The following entries cover 7 crystals that contain gallium. Their volume per atom, density and density of states near the Fermi level are calculated values, obtained with PBE in GPAW 26.7.0. Unlike the other columns, the mean atomic mass comes from the formula rather than from the calculations.

| crystal | structure | volume per atom (Å³) | density (g/cm³) | mean atomic mass (u) | DOS within 0.2 eV of the Fermi level (states/eV per atom) |
|---|---|---|---|---|---|
| GaRe3 | Pm-3n | 14.9 | 17.49 | 157.1 | 0.79 |
| GaAuPdSb | P3m1 | 20.5 | 10.04 | 123.7 | 0.35 |
| GaCuTeSe | P4/mmm | 21.0 | 6.73 | 85.0 | 0.45 |
| GaCu6Pt | P4/mmm | 12.9 | 10.37 | 80.8 | 0.36 |
| NaLaGa8 | C2/m | 21.1 | 5.65 | 72.0 | 0.23 |
| CaZn2Ga2 | P4/nmm | 19.6 | 5.26 | 62.1 | 0.33 |
| SrGaNi2Si | I4mm | 17.9 | 5.63 | 60.6 | 0.61 |

Of the crystals listed, GaRe3 has the highest density, at 17.49 g/cm³, and CaZn2Ga2 the lowest, at 5.26 g/cm³. On the whole, the density is higher where the mean atomic mass is higher. The tendency does not hold for GaAuPdSb and GaCu6Pt. With a mean atomic mass of 123.7 u, GaAuPdSb exceeds GaCu6Pt (80.8 u), while its density of 10.04 g/cm³ is lower than the 10.37 g/cm³ of GaCu6Pt. The lower density of GaAuPdSb compared with GaCu6Pt, despite its heavier atoms, follows from its larger volume per atom: 20.5 Å³ as opposed to 12.9 Å³. Since density is mean atomic mass over volume per atom, the extra volume more than offsets the greater mass.